Calculations with SCAN in VASP give the densities of states near the Fermi level of the 14 crystals of four elements shown in the table. All structures had been relaxed with r2SCAN before these calculations were made. The mean atomic mass follows from the formula alone and is not computed.

```
crystal      structure  mean atomic mass (u)  DOS within 0.2 eV of the Fermi level (states/eV per atom)
MgNbAl2O6          R32                  26.7                                                       0.45
CoNiPdSi6         P3m1                  43.6                                                       0.18
TiNbAlC          P-3m1                  44.9                                                       0.29
Si2GeSnC2           Cm                  45.3                                                       0.05
Si3Ge2SnC2        Cmm2                  46.5                                                       0.19
CoNiPtSi6         P3m1                  53.5                                                       0.16
Ti3Co3Si2Sn      P-62m                  55.0                                                       0.72
Ba2CuWO6        I4/mmm                  61.8                                                       0.24
Nb2WCN2             Pm                  68.3                                                       0.17
ZrHfCN              Cm                  73.9                                                       0.23
NbWCN             Pmma                  75.7                                                       0.20
Ta3NbCN3            Cm                  86.2                                                       0.28
Pd2Pt2Si3Ge         Pm                  95.0                                                       0.24
LaYPt4Si4         Cmmm                 112.0                                                       0.34
```

The density of states near the Fermi level is highest for Ti3Co3Si2Sn and lowest for Si2GeSnC2, at 0.72 states/eV per atom and 0.05 states/eV per atom respectively. Plotting the density of states near the Fermi level against the mean atomic mass for these entries gives no recognizable trend.